This table gathers the density of states near the Fermi level and defect formation energy of 10 point defects in crystals that contain silicon, all computed at the PBE level with Quantum ESPRESSO.

| crystal | crystal structure | defect | DOS within 0.4 eV of the Fermi level (states/eV per atom) | defect formation energy (eV) |
|---|---|---|---|---|
| Ti2SiGe | P2/m | Si-on-Ge antisite, cell of 24 atoms | 0.66 | −0.123 |
| TiMoSi2 | Pmn2_1 | Si vacancy (next to 3 Mo, 2 Si and 4 Ti), cell of 31 atoms | 0.65 | 2.148 |
| Ti4ZnSiC2 | P-6m2 | Ti vacancy (site 2 of 2), cell of 31 atoms | 0.51 | 4.476 |
| Ni2SiGe | Pmm2 | H interstitial, cell of 33 atoms | 0.45 | 0.480 |
| NbW2Si6 | C2/m | Si vacancy (next to 5 Si and 5 W), cell of 26 atoms | 0.36 | 2.851 |
| ScVSi2S2 | P4mm | V vacancy, cell of 23 atoms | 0.36 | 2.019 |
| TaWSi2C4 | P3m1 | Cu interstitial, cell of 33 atoms | 0.33 | 2.091 |
| BaLi2Si | Pmmn | Ba vacancy, cell of 31 atoms | 0.32 | 2.236 |
| W3Si4Ge2 | I4/mmm | Si vacancy (next to 4 Ge, 1 Si and 5 W), cell of 35 atoms | 0.29 | 1.538 |
| SiGeSn2 | R3m | Si-on-Sn antisite (next to 1 Si and 3 Sn), cell of 28 atoms | 0.20 | −0.133 |

Knowing the density of states near the Fermi level of one of these crystals says little about its defect formation energy. The highest density of states near the Fermi level in the table belongs to the Si-on-Ge antisite in Ti2SiGe (0.66 states/eV per atom), the lowest to the Si-on-Sn antisite in SiGeSn2 (0.20 states/eV per atom).